For 10 films with (100) faces that contain oxygen, the table reports the ionisation energy and band gap. All entries come from PBEsol calculations that we run in GPAW.

```
crystal,crystal structure,film,ionisation energy (eV),band gap (eV)
ZrTiO4(100),C2,4.9 Å,7.9,3.904
ZrO2(100),P2_1/c,10.1 Å,7.3,3.470
SnPbOF2(100),Pmmn,15.9 Å,5.9,2.344
HfMoO5(100),Pmn2_1,3.8 Å,6.8,2.287
ZnSb2O6(100),P4_2/mnm,4.7 Å,7.8,1.667
Zr3S2O4(100),–,"8 Å, S at the surface",6.6,1.315
In2O3(100),Pbcn,12.0 Å,5.9,0.975
Mg10Zn3Sn2O15(100),–,"13 Å, Sn at the surface",5.2,0.907
NaAgO2(100),C2/m,11.2 Å,5.5,0.693
NaNiO2(100),C2/m,5.0 Å,6.4,0.235
```

A higher ionisation energy mostly goes with a larger band gap in this set. The trend does not hold for Zr3S2O4(100) and SnPbOF2(100). Although the ionisation energy of Zr3S2O4(100) is higher (6.6 eV against 5.9 eV), its band gap is smaller (1.315 eV against 2.344 eV).